For 16 crystals of space group Immm, the minimum optical phonon frequency and mean nearest-neighbour distance were calculated at the PET-MAD-S 1.6 level using UPET 0.3.1. The results are collected in the following table. Note on the columns: the mean atomic mass is obtained from the formula, not from the calculations.

```json
[
  {"crystal": "CuAgAu2Sn2", "mean atomic mass (u)": 133.8, "min. optical phonon at Γ (cm⁻¹)": 40.0, "mean nearest-neighbour distance (Å)": 2.75},
  {"crystal": "Na2Au3", "mean atomic mass (u)": 127.4, "min. optical phonon at Γ (cm⁻¹)": 48.2, "mean nearest-neighbour distance (Å)": 2.83},
  {"crystal": "Sn5Se4S", "mean atomic mass (u)": 94.1, "min. optical phonon at Γ (cm⁻¹)": -105.6, "mean nearest-neighbour distance (Å)": 2.98},
  {"crystal": "Cd5Se4S", "mean atomic mass (u)": 91.0, "min. optical phonon at Γ (cm⁻¹)": 32.1, "mean nearest-neighbour distance (Å)": 2.79},
  {"crystal": "TiMo3", "mean atomic mass (u)": 83.9, "min. optical phonon at Γ (cm⁻¹)": 177.8, "mean nearest-neighbour distance (Å)": 2.70},
  {"crystal": "AlRu3", "mean atomic mass (u)": 82.5, "min. optical phonon at Γ (cm⁻¹)": 20.6, "mean nearest-neighbour distance (Å)": 2.52},
  {"crystal": "Zr4Hf3N7", "mean atomic mass (u)": 71.3, "min. optical phonon at Γ (cm⁻¹)": 75.2, "mean nearest-neighbour distance (Å)": 2.26},
  {"crystal": "Ge7Se5S2", "mean atomic mass (u)": 69.1, "min. optical phonon at Γ (cm⁻¹)": -140.6, "mean nearest-neighbour distance (Å)": 2.76},
  {"crystal": "GaIn2S3", "mean atomic mass (u)": 65.9, "min. optical phonon at Γ (cm⁻¹)": -67.2, "mean nearest-neighbour distance (Å)": 2.73},
  {"crystal": "Cd2HgF6", "mean atomic mass (u)": 59.9, "min. optical phonon at Γ (cm⁻¹)": 81.2, "mean nearest-neighbour distance (Å)": 2.34},
  {"crystal": "Y2In3N5", "mean atomic mass (u)": 59.2, "min. optical phonon at Γ (cm⁻¹)": 94.3, "mean nearest-neighbour distance (Å)": 2.34},
  {"crystal": "HfTi2N3", "mean atomic mass (u)": 52.7, "min. optical phonon at Γ (cm⁻¹)": 150.9, "mean nearest-neighbour distance (Å)": 2.14},
  {"crystal": "Zr2NbCN2", "mean atomic mass (u)": 52.6, "min. optical phonon at Γ (cm⁻¹)": 145.2, "mean nearest-neighbour distance (Å)": 2.27},
  {"crystal": "ZrVSi2", "mean atomic mass (u)": 49.6, "min. optical phonon at Γ (cm⁻¹)": 13.6, "mean nearest-neighbour distance (Å)": 2.57},
  {"crystal": "WSiGe2O8", "mean atomic mass (u)": 40.4, "min. optical phonon at Γ (cm⁻¹)": 164.4, "mean nearest-neighbour distance (Å)": 1.85},
  {"crystal": "Y2Sc3N5", "mean atomic mass (u)": 38.3, "min. optical phonon at Γ (cm⁻¹)": 139.8, "mean nearest-neighbour distance (Å)": 2.29}
]
```

- A higher minimum optical phonon frequency mostly goes with a smaller mean nearest-neighbour distance in this table.
- Compare TiMo3 and Zr4Hf3N7: the minimum optical phonon frequency is 177.8 cm⁻¹ for TiMo3 and 75.2 cm⁻¹ for Zr4Hf3N7, so TiMo3 has the higher minimum optical phonon frequency. Its mean nearest-neighbour distance, however, is larger: 2.70 Å against 2.26 Å.
- Likewise, Na2Au3 has a higher minimum optical phonon frequency than GaIn2S3, 48.2 cm⁻¹ against -67.2 cm⁻¹, while the mean nearest-neighbour distance of Na2Au3 is larger than that of GaIn2S3, 2.83 Å against 2.73 Å.
- For the 4 entries that contain sulfur, the minimum optical phonon frequency averages -70.3 cm⁻¹. For all other entries it averages 95.9 cm⁻¹.

A phonon frequency reported as negative in the table is an imaginary frequency. We conclude that the structure cannot be stable in the form considered.